Listed here are 14 point defects in crystals that contain oxygen together with their maximum shift of a host atom, defect formation energy and outward shift of the neighbours. The calculations used SevenNet-l3i5+D3(BJ) as implemented in SevenNet.

```
crystal    crystal structure                                                                              defect  max. shift of a host atom (Å)  defect formation energy (eV)  mean outward shift of neighbours (Å)
Ba2TaAlO6             P4/mmm                                                        Ba vacancy, cell of 39 atoms                           0.10                           8.1                                  0.03
ZrHf3O8                I-42m                                 O vacancy (next to 1 Hf and 1 Zr), cell of 23 atoms                           0.11                           6.3                                 -0.09
AlHO2                 Cmc2_1  O vacancy (4-fold site), +0.8% biaxial strain in the (010) plane, cell of 31 atoms                           0.14                           7.9                                 -0.09
CsPH2O4               P2_1/m                                                        Cs vacancy, cell of 31 atoms                           0.18                           5.1                                 -0.02
MgSn3O4                 Pmm2                                   Mg-on-Sn antisite (site 2 of 2), cell of 32 atoms                           0.18                          -1.9                                  0.07
SrCaAu4O8                I-4                                           O vacancy (site 2 of 2), cell of 27 atoms                           0.22                           1.7                                 -0.12
AlInO3                   R3c                                                 Al-on-In antisite, cell of 40 atoms                           0.23                          -3.0                                 -0.17
Th2CeO6                 Immm                                 O vacancy (next to 2 Ce and 2 Th), cell of 35 atoms                           0.24                           4.2                                  0.15
TiO2                    Pbcn                                                        Ti vacancy, cell of 23 atoms                           0.29                           5.9                                  0.09
HfTiPb2O6               Amm2                                                        Pb vacancy, cell of 29 atoms                           0.30                           4.1                                  0.24
ZrHf2TiO8                 Pm                                          Hf vacancy (site 1 of 2), cell of 23 atoms                           0.46                          16.3                                  0.18
LaYAl2O6                 R32                                                        Al vacancy, cell of 39 atoms                           0.56                          11.6                                  0.12
SiO2                   I-42d                                                         O vacancy, cell of 23 atoms                           0.67                           5.2                                 -0.31
Ta3NbO10                  P1                                          Ta vacancy (site 1 of 3), cell of 27 atoms                           1.68                          13.5                                 -0.28
```

Defect formation energy does not follow outward shift of the neighbours in any clear way here. The 3 crystals that contain titanium have a mean outward shift of the neighbours of 0.17 Å, the others one of -0.06 Å. The energies assume neutral defects and atoms exchanged with the pure elements.